## Crystals of space group R-3m: density and net spin moment per atom

For 8 crystals of space group R-3m, we calculated the density and net spin moment per atom. The calculations used r2SCAN and were carried out in the unnamed code. The mean atomic mass needs no simulation. Each formula determines it.

| crystal | density (g/cm³) | net moment per atom (μB) | mean atomic mass (u) |
|---|---|---|---|
| FePd | 9.79 | 1.7 | 81 |
| HfFe3 | 10.18 | 1.6 | 87 |
| MnFe2Ni12Pd | 9.08 | 1.2 | 61 |
| NaCrSe2 | 4.67 | 0.8 | 58 |
| Cs2NaCoF6 | 4.53 | 0.4 | 46 |
| CaReF6 | 5.59 | 0.4 | 43 |
| SrReF6 | 5.95 | 0.4 | 48 |
| BaReF6 | 6.09 | 0.4 | 55 |

Look down the table, and a pattern appears. A larger net spin moment per atom generally goes with a higher mean atomic mass. FePd and HfFe3 go against this tendency. FePd has the larger net spin moment per atom, 1.7 μB against 1.6 μB. Yet its mean atomic mass is lower, 81 u against 87 u. Crystals that contain iron number 3 here. They have a mean net spin moment per atom of 1.5 μB, while the others have one of 0.5 μB.